### Calculated net spin moment per atom and band gap on the k-point mesh of crystals that contain cobalt

For 12 crystals that contain cobalt, the table reports net spin moment per atom and band gap on the k-point mesh as obtained from calculations with r2SCAN. These calculations were carried out in VASP. Before these calculations, all structures had been relaxed with PBE+U. Gaps under 0.1 eV are given as zero.

```json
[
  {"crystal": "SrCoSi2O6 (C2/c)", "net moment per atom (μB)": 0.30, "gap on the k-point mesh (eV)": 1.3},
  {"crystal": "CoBiO2F2 (C2/c)", "net moment per atom (μB)": 0.00, "gap on the k-point mesh (eV)": 1.1},
  {"crystal": "Ta2Mn2Co2O9 (P-3c1)", "net moment per atom (μB)": 1.07, "gap on the k-point mesh (eV)": 1.4},
  {"crystal": "BaCoNiF6 (Cc)", "net moment per atom (μB)": 0.11, "gap on the k-point mesh (eV)": 1.9},
  {"crystal": "Ba2SrCo3O6 (P6_322)", "net moment per atom (μB)": 0.00, "gap on the k-point mesh (eV)": 1.4},
  {"crystal": "V4Co3O6F6 (C2)", "net moment per atom (μB)": 0.16, "gap on the k-point mesh (eV)": 0.3},
  {"crystal": "NaFeCoF6 (P4_2nm)", "net moment per atom (μB)": 0.22, "gap on the k-point mesh (eV)": 0.8},
  {"crystal": "BaCo2F8 (I4/mmm)", "net moment per atom (μB)": 0.00, "gap on the k-point mesh (eV)": 0.7},
  {"crystal": "Co2Sn3O8 (R-3m)", "net moment per atom (μB)": 0.00, "gap on the k-point mesh (eV)": 0.0},
  {"crystal": "Mn2Co3NiO6 (C2/m)", "net moment per atom (μB)": 0.25, "gap on the k-point mesh (eV)": 0.0},
  {"crystal": "Al3Co5O9F (Pm)", "net moment per atom (μB)": 0.17, "gap on the k-point mesh (eV)": 0.7},
  {"crystal": "Rb2ZnCoF6 (P4/mmm)", "net moment per atom (μB)": 0.30, "gap on the k-point mesh (eV)": 0.0}
]
```

Knowing the band gap on the k-point mesh of a crystal in this table says little about its net spin moment per atom.